Here we report calculated electron affinity and band gap for 18 films that contain tellurium. All values come from HSE06@PBE calculations run in GPAW. Before the calculations reported here, each structure was relaxed with PBE.

| crystal | crystal structure | film | electron affinity (eV) | band gap (eV) |
|---|---|---|---|---|
| MgZnTe2(11-20) | P3m1 | 4.5 Å | 2.82 | 3.515 |
| Mg6Te2SeS3(10-10) | P31m | 6.4 Å | 2.97 | 3.437 |
| MgTe(10-10) | wurtzite | 8.0 Å | 3.09 | 3.241 |
| Mg3Te2Se(10-10) | P6_3mc | 7.8 Å | 3.20 | 3.010 |
| Zn4TeSeS2(010) | Cm | 6.1 Å | 3.39 | 2.978 |
| Zn3TeSeS(010) | Cm | 6.1 Å | 3.36 | 2.916 |
| Na2Te(110) | antifluorite | 7.8 Å | 2.52 | 2.572 |
| SrTe2(001) | Pa-3 | 11.9 Å | 3.16 | 2.246 |
| ZnCdTeSe(11-20) | R3m | 8.8 Å | 3.85 | 2.167 |
| SrPbTe2(11-20) | R-3m | 9.4 Å | 2.83 | 2.140 |
| ZrGeTe4(110) | Cmc2_1 | 3.8 Å | 3.45 | 1.992 |
| CsKTe3(110) | Cmc2_1 | 6.9 Å | 2.95 | 1.819 |
| ZnCdHgTe3(010) | – | 9 Å, Te at the surface | 3.83 | 1.720 |
| Ge2SnTe2S(010) | Cm | 4.2 Å | 3.68 | 1.510 |
| PbTe(110) | rock salt | 9.3 Å | 3.68 | 1.413 |
| Pb3TeSeS(010) | Imm2 | 9.5 Å | 3.64 | 1.205 |
| GeSn2Te2Se(11-20) | P3m1 | 8.7 Å | 3.87 | 1.066 |
| AgSbTeSe(11-20) | P3m1 | 6.4 Å | 4.32 | 0.750 |

The band gap ranges from 0.750 eV for AgSbTeSe(11-20) to 3.515 eV for MgZnTe2(11-20). Crystals with a larger electron affinity tend to have a smaller band gap, though not necessarily without exceptions.

Compare Zn4TeSeS2(010) and CsKTe3(110). Zn4TeSeS2(010) has the larger electron affinity, 3.39 eV against 2.95 eV, yet the band gap of Zn4TeSeS2(010), at 2.978 eV, is larger than the 1.819 eV of CsKTe3(110). Mg6Te2SeS3(10-10) (2.97 eV) and CsKTe3(110) (2.95 eV) match closely in electron affinity. Their band gap, however, is 3.437 eV and 1.819 eV, respectively.